**Calculated effective electron mass and minimum direct gap of crystals that contain zinc**

Calculated values of the effective electron mass and minimum direct gap are reported for 6 crystals that contain zinc. CP2K was used throughout, with optB88-vdW as the method. The atomic positions and cell parameters had been optimized with PBEsol before these calculations were performed. Unlike the other columns, the mean atomic mass is determined by the composition alone and was not calculated.

| crystal | structure | mean atomic mass (u) | electron mass (mₑ) | minimum direct gap (eV) |
|---|---|---|---|---|
| Zn4Te3Se | P-43m | 90.41 | 0.08 | 1.044 |
| ZnCd4Se3S2 | Imm2 | 81.61 | 0.08 | 0.765 |
| Zn5SeS4 | R3m | 53.41 | 0.16 | 1.584 |
| Mg2Zn3Se2S3 | R3m | 49.89 | 0.17 | 1.851 |
| TiZnCu2S4 | I-42m | 46.07 | 1.11 | 0.810 |
| ZnF2 | rutile | 34.46 | 0.43 | 3.568 |

In most cases, the mean atomic mass is lower where the effective electron mass is larger. A deviation is observed for TiZnCu2S4 compared with ZnF2. Its effective electron mass is larger (1.11 mₑ against 0.43 mₑ), but its mean atomic mass (46.07 u) is higher than that of ZnF2 (34.46 u).